# The shear modulus, lattice parameter a and longitudinal speed of sound of crystals of space group Pmmm that contain platinum

None of the numbers below were measured. The shear modulus, lattice parameter a and longitudinal speed of sound of these 9 crystals of space group Pmmm that contain platinum were calculated with PBEsol in VASP.

| crystal | shear modulus (GPa) | a (Å) | longitudinal speed of sound (km/s) |
|---|---|---|---|
| AlCuAgPt | 51 | 3.602 | 4.5 |
| Ag3Pt | 45 | 2.814 | 4.0 |
| FeCo2Pt | 101 | 2.607 | 5.4 |
| Mg3PtTe2Se2 | 32 | 4.008 | 4.1 |
| FeNiPt2 | 105 | 2.676 | 4.9 |
| Fe2PdPt | 99 | 2.675 | 5.2 |
| Fe2NiPt | 100 | 2.613 | 5.3 |
| FeCoPt2 | 108 | 2.674 | 4.9 |
| Al4NiPtIrRu | 92 | 3.021 | 5.7 |

There is a clear tendency here for a higher shear modulus to come with a smaller lattice parameter a. The trend does not hold for FeNiPt2 and Fe2NiPt. With 105 GPa against 100 GPa, FeNiPt2 is the one whose shear modulus is higher, but its lattice parameter a is larger (2.676 Å against 2.613 Å). Averaged over the 5 crystals that contain iron, the lattice parameter a is 2.649 Å. Averaged over all the others, it is 3.361 Å.